Crystals of space group I-42m that contain sulfur: band gap, maximum zone-centre phonon frequency without LO shift and lattice parameter a

None of the values below were measured. The band gap, maximum zone-centre phonon frequency without LO shift and lattice parameter a of these 17 crystals of space group I-42m that contain sulfur were calculated with r2SCAN in the unnamed plane-wave code.

```json
[
  {"crystal": "Li3PS4", "band gap (eV)": 3.27, "max. phonon at Γ, no LO shift (cm⁻¹)": 535.35, "a (Å)": 5.5664},
  {"crystal": "SrLi2SnS4", "band gap (eV)": 2.98, "max. phonon at Γ, no LO shift (cm⁻¹)": 365.28, "a (Å)": 6.6912},
  {"crystal": "Be2AlCuS4", "band gap (eV)": 2.65, "max. phonon at Γ, no LO shift (cm⁻¹)": 565.55, "a (Å)": 5.0541},
  {"crystal": "Be2GaCuS4", "band gap (eV)": 2.48, "max. phonon at Γ, no LO shift (cm⁻¹)": 557.48, "a (Å)": 5.0757},
  {"crystal": "BeCd3S4", "band gap (eV)": 2.15, "max. phonon at Γ, no LO shift (cm⁻¹)": 485.89, "a (Å)": 5.6328},
  {"crystal": "MgCu2SiS4", "band gap (eV)": 2.12, "max. phonon at Γ, no LO shift (cm⁻¹)": 503.15, "a (Å)": 5.3915},
  {"crystal": "Be2InCuS4", "band gap (eV)": 2.06, "max. phonon at Γ, no LO shift (cm⁻¹)": 547.13, "a (Å)": 5.1430},
  {"crystal": "ZnCd3S4", "band gap (eV)": 1.73, "max. phonon at Γ, no LO shift (cm⁻¹)": 301.60, "a (Å)": 5.7585},
  {"crystal": "AlGaCu2S4", "band gap (eV)": 1.31, "max. phonon at Γ, no LO shift (cm⁻¹)": 446.75, "a (Å)": 5.2492},
  {"crystal": "GaCu2BS4", "band gap (eV)": 1.02, "max. phonon at Γ, no LO shift (cm⁻¹)": 635.62, "a (Å)": 4.9931},
  {"crystal": "Zr2HfTiS8", "band gap (eV)": 1.00, "max. phonon at Γ, no LO shift (cm⁻¹)": 405.94, "a (Å)": 6.1773},
  {"crystal": "MgAg2SnS4", "band gap (eV)": 0.97, "max. phonon at Γ, no LO shift (cm⁻¹)": 340.82, "a (Å)": 5.6562},
  {"crystal": "TiCdCu2S4", "band gap (eV)": 0.87, "max. phonon at Γ, no LO shift (cm⁻¹)": 411.41, "a (Å)": 5.5043},
  {"crystal": "MgCu2SnS4", "band gap (eV)": 0.62, "max. phonon at Γ, no LO shift (cm⁻¹)": 367.26, "a (Å)": 5.5227},
  {"crystal": "ZnCu2PbS4", "band gap (eV)": 0.00, "max. phonon at Γ, no LO shift (cm⁻¹)": 315.35, "a (Å)": 5.5092},
  {"crystal": "Cu2HgSnS4", "band gap (eV)": 0.00, "max. phonon at Γ, no LO shift (cm⁻¹)": 343.40, "a (Å)": 5.5872},
  {"crystal": "Cu3SbS4", "band gap (eV)": 0.00, "max. phonon at Γ, no LO shift (cm⁻¹)": 316.92, "a (Å)": 5.3691}
]
```

- Looking at lattice parameter a alone, SrLi2SnS4 leads with 6.6912 Å, and GaCu2BS4 trails with 4.9931 Å.
- As a rule, the lattice parameter a falls as the maximum zone-centre phonon frequency without LO shift rises in this table.
- BeCd3S4 and Cu3SbS4 go against this tendency. BeCd3S4 has the higher maximum zone-centre phonon frequency without LO shift (485.89 cm⁻¹ against 316.92 cm⁻¹), yet its lattice parameter a is larger than that of Cu3SbS4: 5.6328 Å compared with 5.3691 Å.
- Also at odds with the tendency are Zr2HfTiS8 and ZnCu2PbS4. Of the two, Zr2HfTiS8 has the higher maximum zone-centre phonon frequency without LO shift, at 405.94 cm⁻¹ against 315.35 cm⁻¹ for ZnCu2PbS4, and yet its lattice parameter a of 6.1773 Å is larger than the 5.5092 Å of ZnCu2PbS4.

Calculations of this kind cannot tell whether all of these crystals can actually be made, and some of them exist only on paper.